# Computed minimum direct gaps of crystals that contain oxygen

For 16 crystals that contain oxygen, we calculated the minimum direct gaps with B3LYP, using Quantum ESPRESSO. The results are collected in the table. Before these calculations, the structures had been relaxed with another method, r2SCAN. Unlike the other columns, the mean atomic mass comes straight from the formula and not from the calculations.

```
crystal,mean atomic mass (u),minimum direct gap (eV)
TiWO5 (I4mm),44.5,2.2
BaTiO3 (cubic perovskite),46.6,3.6
TaNb2VO10 (Cm),41.3,2.9
V2O5 (Pmmn),26.0,3.8
LaScAl2O6 (P4/mmm),33.4,4.0
KLaTi2O6 (Fm-3m),37.0,3.6
LaYMgO4 (I4mm),45.2,4.7
HfO2 (Pca2_1),70.2,6.7
TaVO5 (Pmc2_1),44.6,3.4
MgO (rock salt),20.2,7.0
TiSi2O6 (C2),22.2,6.4
TaNbO5 (Pmc2_1),50.6,4.3
Ba2SrTi3O9 (Pm),43.3,4.2
TiSiN2O (Cc),24.0,4.1
KScTi2O6 (Fm-3m),27.6,2.8
TiO2 (Pbca),26.6,4.1
```

The mean atomic mass and the minimum direct gap vary here without any evident relation to each other.